## Films with (010) faces: ionisation energy, band gap, surface energy and electron affinity

This table contains calculated ionisation energy, band gap, surface energy and electron affinity for 9 films with (010) faces. Method: PBE. Program: VASP.

```
crystal	crystal structure	film	ionisation energy (eV)	band gap (eV)	surface energy (J/m²)	electron affinity (eV)
TiO2(010)	Pbca	9.3 Å	7.90	2.65	0.809	5.2
NbBiO4(010)	P2/c	17.2 Å	6.90	2.41	0.376	4.5
ZnBe3O4(010)	Amm2	17.0 Å	6.54	2.49	1.089	4.0
AlGa2N3(010)	Imm2	19.1 Å	5.85	2.00	1.723	3.9
Cd3TeSeS(010)	Imm2	6.6 Å	5.37	1.22	0.272	4.1
GaIn3N4(010)	Cm	8.7 Å	5.36	0.49	1.235	4.9
AlIn3P4(010)	Cm	10.3 Å	5.33	1.17	0.631	4.2
Ga3AsP2(010)	Imm2	5.9 Å	5.13	0.29	0.771	4.8
K2TaAgS4(010)	Fddd	10.1 Å	5.05	1.69	0.201	3.4
```

The ionisation energy is highest for TiO2(010) (7.90 eV) and lowest for K2TaAgS4(010) (5.05 eV). Crystals with a higher ionisation energy tend to have a larger band gap. An exception is GaIn3N4(010): its ionisation energy is higher than that of K2TaAgS4(010) (5.36 eV against 5.05 eV), but its band gap is smaller (0.49 eV against 1.69 eV). For the 3 entries that contain oxygen, the mean ionisation energy is 7.11 eV, compared with 5.35 eV for all other entries.